# Mean nearest-neighbour distance and surface energy of films with (010) faces

Using UPET 0.3.1 with PET-OMat-S, we computed the mean nearest-neighbour distance and surface energy of 13 films with (010) faces. The results are listed in the table.

| crystal | crystal structure | film | mean nearest-neighbour distance (Å) | surface energy (J/m²) |
|---|---|---|---|---|
| Cd3HgTe4(010) | Cm | 9.2 Å | 2.81 | 0.1 |
| CuAg2Sb(010) | Pmn2_1 | 10.3 Å | 2.76 | 0.3 |
| RuTe2(010) | Pnnm | 12.8 Å | 2.61 | 0.8 |
| Ga3Sn(010) | Cm | 5.2 Å | 2.60 | 0.3 |
| HfTiSi2(010) | Pmc2_1 | 10.3 Å | 2.52 | 2.2 |
| TiSi(010) | Pnma | 3.6 Å | 2.49 | 1.9 |
| Al2In3As2P3(010) | Cm | 6.1 Å | 2.45 | 0.6 |
| CoNiSi(010) | Pnma | 5.5 Å | 2.30 | 2.3 |
| Si7C(010) | Cm | 3.6 Å | 2.05 | 1.0 |
| LaTaO4(010) | P2/c | 11.3 Å | 1.99 | 0.5 |
| FeB(010) | Pnma | 8.8 Å | 1.94 | 3.0 |
| Al3Ga2InN6(010) | Cm | 9.6 Å | 1.89 | 1.9 |
| Si2GeN4(010) | P2_1/m | 6.0 Å | 1.70 | 2.3 |

Of all the crystals in the table, FeB(010) had the highest surface energy (3.0 J/m²), and Cd3HgTe4(010) had the lowest surface energy (0.1 J/m²). Crystals with a higher surface energy tended to have a smaller mean nearest-neighbour distance. This did not hold for HfTiSi2(010) and LaTaO4(010). The surface energy of HfTiSi2(010) was higher, 2.2 J/m² against 0.5 J/m², yet its mean nearest-neighbour distance was larger, 2.52 Å against 1.99 Å.